# Point defects in crystals that contain germanium and their calculated maximum gap near the Fermi level, distance to the site's neighbours and change in volume per atom

For 8 point defects in crystals that contain germanium, the following table gives the maximum gap near the Fermi level, distance to the site's neighbours and change in volume per atom as calculated with r2SCAN in GPAW.

| crystal | crystal structure | defect | max. gap near the Fermi level (eV) | mean distance to neighbours (Å) | change in volume (%) |
|---|---|---|---|---|---|
| ZrGeO4 | I4_1/a | 25% Si | 4.58 | 1.67 | −1.4 |
| ZnGeP2 | I-42d | In-doped, cell of 40 atoms | 1.44 | 2.52 | 1.6 |
| GeSn3O8 | Immm | Cl-doped, cell of 24 atoms | 1.16 | 2.39 | 8.0 |
| TiGeO4 | I4_1/a | Nb-doped, cell of 24 atoms | 2.90 | 2.10 | 1.4 |
| CsGeI3 | R3m | 16.7% S | 0.82 | 2.33 | −10.1 |
| SiGe2 | I-4m2 | 5% Sb | 0.74 | 2.59 | 1.7 |
| Si5Ge | Cm | 25% Sb | 0.47 | 2.58 | 1.7 |
| Si7Ge | P-43m | Ga-doped, cell of 32 atoms | 0.57 | 2.40 | 0.1 |

ZrGeO4 with 25% Si has the largest maximum gap near the Fermi level in the table, 4.58 eV, and Si5Ge with 25% Sb has the smallest, 0.47 eV. On the whole, the distance to the site's neighbours falls as the maximum gap near the Fermi level rises, with some exceptions. An exception is In-doped ZnGeP2: its maximum gap near the Fermi level of 1.44 eV is larger than that of CsGeI3 with 16.7% S (0.82 eV), while its distance to the site's neighbours of 2.52 Å is larger than that of CsGeI3 with 16.7% S (2.33 Å). For the crystals that contain oxygen, 3 in number, the mean maximum gap near the Fermi level is 2.88 eV, while the remaining crystals average 0.81 eV.